Crystals of space group Pmm2: formation energy and mean nearest-neighbour distance

Calculated values of formation energy and mean nearest-neighbour distance for 12 crystals of space group Pmm2 follow. Method: AM05. Program: SIESTA 5.4.2. Mean atomic mass is taken from the formula, not from the calculations.

| crystal | formation energy (eV/atom) | mean atomic mass (u) | mean nearest-neighbour distance (Å) |
|---|---|---|---|
| TaRuPb2O6 | -1.68 | 79 | 2.119 |
| Pb2SeS | -0.61 | 131 | 3.028 |
| Al4As3P | -0.44 | 45 | 2.425 |
| Ti2TaNbSi2Ge2 | -0.43 | 71 | 2.679 |
| TiTaSiGe | -0.41 | 82 | 2.674 |
| TaNb2SbC2S2 | -0.37 | 72 | 2.339 |
| Ga4As3P | -0.35 | 67 | 2.421 |
| In4As3P | -0.21 | 89 | 2.610 |
| GaIn3Sb3As | -0.12 | 107 | 2.729 |
| TiTaCu6 | -0.01 | 76 | 2.505 |
| GaIn3Bi3As | 0.00 | 140 | 2.791 |
| SiGe2Pb | 0.24 | 95 | 2.539 |

Range of the mean nearest-neighbour distance: from 2.119 Å for TaRuPb2O6 to 3.028 Å for Pb2SeS. A larger mean nearest-neighbour distance mostly goes with a higher mean atomic mass in this table. Al4As3P runs against this: its mean nearest-neighbour distance is larger than that of TaRuPb2O6 (2.425 Å against 2.119 Å), yet its mean atomic mass is lower (45 u against 79 u). The results do not establish that every crystal can be made. Some of them exist only on paper.